Table of maximum atomic spin moments for crystals of two elements

This entry holds the maximum atomic spin moments of 14 crystals of two elements, as calculated with PBE+D2 in Quantum ESPRESSO 7.5. Structural relaxation was done beforehand with PBEsol. The mean atomic mass column comes from the formulas, not from the calculations.

<table>
<tr><th>crystal</th><th>mean atomic mass (u)</th><th>max. spin moment of an atom (μB)</th></tr>
<tr><td>MnNi3 (Cu3Au type)</td><td>57.8</td><td>3.104</td></tr>
<tr><td>FeCo (CsCl type)</td><td>57.4</td><td>2.761</td></tr>
<tr><td>MnZn3 (Cu3Au type)</td><td>62.8</td><td>2.684</td></tr>
<tr><td>FeCo2 (P-3m1)</td><td>57.9</td><td>2.417</td></tr>
<tr><td>CrN (rock salt)</td><td>33.0</td><td>2.022</td></tr>
<tr><td>CoRh (R-3m)</td><td>80.9</td><td>1.900</td></tr>
<tr><td>CoAg2 (CdI2 type)</td><td>91.6</td><td>1.834</td></tr>
<tr><td>CoCu2 (CdI2 type)</td><td>62.0</td><td>1.611</td></tr>
<tr><td>FeAs (Pnma)</td><td>65.4</td><td>0.986</td></tr>
<tr><td>V2O3 (R-3c)</td><td>30.0</td><td>0.820</td></tr>
<tr><td>VO2 (rutile)</td><td>27.6</td><td>0.813</td></tr>
<tr><td>FeP (Pnma)</td><td>43.4</td><td>0.611</td></tr>
<tr><td>GaNi3 (Cu3Au type)</td><td>61.5</td><td>0.261</td></tr>
<tr><td>CoRu7 (Im-3m)</td><td>95.8</td><td>0.001</td></tr>
</table>

MnNi3 has the largest maximum atomic spin moment here, at 3.104 μB, and CoRu7 the smallest, at 0.001 μB. Sorting by maximum atomic spin moment does not bring the mean atomic masses into any recognisable order.